The table below lists the volume per atom and density of 9 crystals that contain mercury, calculated with PBE in the unnamed code. Keep in mind that the mean atomic mass is taken from the formula and is not an output of the calculations.

\begin{tabular}{lrrr}
\hline
crystal & volume per atom (Å³) & density (g/cm³) & mean atomic mass (u) \\
\hline
HgH2 (Pn-3m) & 13.6 & 8.2 & 67.54 \\
TaHg2 (CdI2 type) & 20.4 & 15.8 & 194.04 \\
HgPbH3 (cubic perovskite) & 15.8 & 8.6 & 82.16 \\
HgS3 (Fm-3m) & 18.4 & 6.7 & 74.19 \\
HgTe (rock salt) & 29.0 & 9.4 & 164.09 \\
Hg2Si (antifluorite) & 23.7 & 10.0 & 143.09 \\
Zn2Be5Cd2HgTe10 (Cm) & 27.6 & 5.6 & 93.86 \\
HgSb2 (I4/mmm) & 36.9 & 6.7 & 148.04 \\
TlHg3S2 (P-3m1) & 26.0 & 9.3 & 145.04 \\
\hline
\end{tabular}

HgSb2 has the largest volume per atom in the set, at 36.9 Å³, while the smallest volume per atom belongs to HgH2, at 13.6 Å³. There is a general trend for the volume per atom and the mean atomic mass to rise together, although it does not hold for every crystal. Compare Zn2Be5Cd2HgTe10 and TaHg2. The volume per atom of Zn2Be5Cd2HgTe10 (27.6 Å³) is larger than that of TaHg2 (20.4 Å³), but the mean atomic mass of Zn2Be5Cd2HgTe10 (93.86 u) is lower than that of TaHg2 (194.04 u).